This page lists the change in volume per atom, distance to the site's neighbours and density of states near the Fermi level of 14 point defects in crystals that contain lithium. I calculated all values with PBEsol in VASP 6.6.1.

| crystal | crystal structure | defect | change in volume (%) | mean distance to neighbours (Å) | DOS within 0.4 eV of the Fermi level (states/eV per atom) |
|---|---|---|---|---|---|
| Sr4LiMg | I422 | Zn-doped, cell of 24 atoms | -1.54 | 3.516 | 1.13 |
| LiTiFePt | F-43m | Sc-doped, cell of 32 atoms | 1.75 | 2.631 | 1.02 |
| LiFeAs | P4/nmm | In-doped, cell of 24 atoms | 2.41 | 2.774 | 0.61 |
| NaLiFe2As2 | P4mm | P-doped, cell of 24 atoms | -1.38 | 2.183 | 0.58 |
| LiVO2 | P4/mmm | Mg-doped, cell of 32 atoms | 2.28 | 2.020 | 0.52 |
| LiYCu4 | F-43m | Ag-doped, cell of 24 atoms | 1.98 | 2.582 | 0.51 |
| Li | hcp | Ag-doped, cell of 72 atoms | -1.39 | 2.905 | 0.46 |
| LiPd | CsCl type | Ni-doped, cell of 32 atoms | -0.87 | 2.531 | 0.39 |
| Li3Mg3Ag2 | Amm2 | 8.33% Au | -1.70 | 2.869 | 0.35 |
| LiCd | R-3m | 12.5% In | 1.79 | 3.000 | 0.35 |
| LiAg3 | I4/mmm | 6.67% Ni | -2.43 | 2.754 | 0.33 |
| LiGe | I4_1/amd | 8.33% Si | -0.63 | 2.756 | 0.21 |
| LiAl | I4_1/amd | Au-doped, −0.75% biaxial strain in the (001) plane, cell of 32 atoms | 0.22 | 2.712 | 0.19 |
| LiMgSb | half-Heusler | Te-doped, cell of 24 atoms | 0.96 | 2.729 | 0.12 |

Of all entries, Zn-doped Sr4LiMg has the highest density of states near the Fermi level, at 1.13 states/eV per atom, and Te-doped LiMgSb has the lowest, at 0.12 states/eV per atom. I see no clear relation between density of states near the Fermi level and change in volume per atom in this table. For the crystals that contain iron, 3 in all, the density of states near the Fermi level averages 0.74 states/eV per atom. For the remaining ones it averages 0.41 states/eV per atom.